# Maximum atomic orbital moment and maximum atomic spin moment of point defects in crystals that contain germanium

Using PBEsol+SOC as implemented in VASP, we computed the maximum atomic orbital moment and maximum atomic spin moment of 11 point defects in crystals that contain germanium, and the table shows them side by side. All geometries had first been relaxed with r2SCAN, a different method from the one used here.

| crystal | crystal structure | defect | max. orbital moment of an atom (μB) | max. spin moment of an atom (μB) |
|---|---|---|---|---|
| MgGeN2 | Pna2_1 | B-doped, cell of 32 atoms | 0.001 | 0.28 |
| Mg2GeO4 | spinel | Ag-doped, cell of 56 atoms | 0.126 | 0.41 |
| Cu2GeO4 | I4_1/amd | Si-doped, cell of 28 atoms | 0.033 | 0.55 |
| Si3Ge3N8 | Cc | Si vacancy (site 1 of 3), cell of 27 atoms | 0.002 | 0.63 |
| BaCo2Ge2 | I4/mmm | 25% Zn | 0.063 | 0.65 |
| ZrGeO4 | I4_1/a | Ta-doped, cell of 24 atoms | 0.193 | 0.65 |
| GeTe | R3m | Ti-doped, cell of 32 atoms | 0.051 | 1.43 |
| NiPdGe | P4/nmm | 25% Fe | 0.038 | 1.46 |
| GeNi2O4 | spinel | Al-doped, cell of 28 atoms | 0.140 | 1.50 |
| Ge3N4 | Fd-3m | Mn-doped, cell of 28 atoms | 0.010 | 2.78 |
| GeO2 | P4_12_12 | Co-doped, cell of 24 atoms | 0.040 | 3.05 |

The largest maximum atomic spin moment in the table belongs to Co-doped GeO2, at 3.05 μB, and the smallest maximum atomic spin moment to B-doped MgGeN2, at 0.28 μB. Knowing the maximum atomic orbital moment of a crystal here says little about its maximum atomic spin moment.